The values in this table are change in volume per atom and distance to the site's neighbours for 8 point defects in crystals that contain yttrium, calculated in GPAW 26.7.0 at the PBE level.

```
crystal	crystal structure	defect	change in volume (%)	mean distance to neighbours (Å)
YAgF4	R-3m	Hf-doped, cell of 24 atoms	3.503	2.157
Y2O3	Ia-3	Sc-doped, cell of 40 atoms	-1.276	2.179
CaY2Se4	spinel	Hf-doped, cell of 28 atoms	-1.771	2.728
YRh	CsCl type	25% Ir	-0.237	2.974
YGa5Co	P4/mmm	Ca-doped, cell of 28 atoms	0.397	2.998
LiYGa4	P-6m2	16.7% Hf	-1.149	3.111
YSn3	Cu3Au type	25% Hf	-1.766	3.262
NaYBi	I4/mmm	10% Mg	0.032	3.304
```

Comparing the change in volume per atom with the distance to the site's neighbours across the table, no obvious trend shows up. Hf-doped YAgF4 has the largest change in volume per atom, at 3.503 %, while Hf-doped CaY2Se4 has the smallest, at −1.771 %.